Crystals that contain sulfur: band gap and bulk modulus

Here we have 10 crystals that contain sulfur. For each one, the band gap and bulk modulus were calculated with PBEsol in Quantum ESPRESSO 7.5.

| crystal | structure | band gap (eV) | bulk modulus (GPa) |
|---|---|---|---|
| Na8Se3S | Pm-3m | 2.1 | 26.1 |
| NbAg3S4 | P-43m | 1.7 | 29.9 |
| Li8Te3S | Pm-3m | 2.2 | 30.0 |
| BPS4 | I-4 | 2.2 | 38.9 |
| Sr2TeS | P4/mmm | 1.7 | 42.0 |
| Ba4TeS3 | Pm-3m | 1.7 | 42.2 |
| MgPb2S3 | Immm | 0.6 | 63.3 |
| Zn2HgS3 | P3m1 | 0.6 | 70.9 |
| Be2TeS | P-4m2 | 1.4 | 75.1 |
| Sc4S3N | Pm-3m | 0.0 | 127.2 |

Sc4S3N has the highest bulk modulus here, 127.2 GPa. Na8Se3S has the lowest, 26.1 GPa. Put the band gap next to the bulk modulus. Where the band gap is larger, the bulk modulus is mostly lower. Not every pair follows this. For BPS4, the band gap is 2.2 eV, above the 1.7 eV of NbAg3S4. But the bulk modulus of BPS4 is 38.9 GPa, which is higher than the 29.9 GPa of NbAg3S4.